Density of states near the Fermi level and Fermi velocity for a set of crystals of space group P4/mmm

I ran revPBE calculations in Elk 10.4.9 for 11 crystals of space group P4/mmm, and the table below gives the density of states near the Fermi level and Fermi velocity that came out of them. The crystal structures themselves had been relaxed beforehand with PBEsol. I included the mean atomic mass, though it comes from the formula alone and not from the calculations.

| crystal | DOS within 0.2 eV of the Fermi level (states/eV per atom) | mean atomic mass (u) | mean Fermi velocity (×10⁵ m/s) |
|---|---|---|---|
| TiNbCN | 0.38 | 42 | 7.187 |
| Al2NiCu | 0.22 | 44 | 9.252 |
| TiNbPC | 0.49 | 46 | 5.963 |
| Zr2CO | 0.36 | 53 | 7.461 |
| Nb2CN | 0.42 | 53 | 8.312 |
| Zr2PC | 0.32 | 56 | 7.091 |
| TiNbAsC | 0.54 | 57 | 5.472 |
| FeNi | 0.62 | 57 | 4.721 |
| Nb2CuRu | 0.80 | 88 | 3.318 |
| Ta2CN | 0.36 | 97 | 9.670 |
| NiPt | 1.48 | 127 | 3.299 |

The Fermi velocity tends to move opposite to the density of states near the Fermi level, in the sense that crystals whose density of states near the Fermi level is higher mostly have a lower Fermi velocity. An example that does not follow the pattern is Nb2CN, whose density of states near the Fermi level of 0.42 states/eV per atom exceeds the 0.32 states/eV per atom of Zr2PC, while the Fermi velocity of Nb2CN (8.312 ×10⁵ m/s) is higher than that of Zr2PC (7.091 ×10⁵ m/s). If you separate out the 7 crystals that contain carbon, their mean density of states near the Fermi level is 0.41 states/eV per atom, against 0.78 states/eV per atom for the remaining ones. NiPt comes out with the highest density of states near the Fermi level in the table (1.48 states/eV per atom), and Al2NiCu with the lowest density of states near the Fermi level (0.22 states/eV per atom).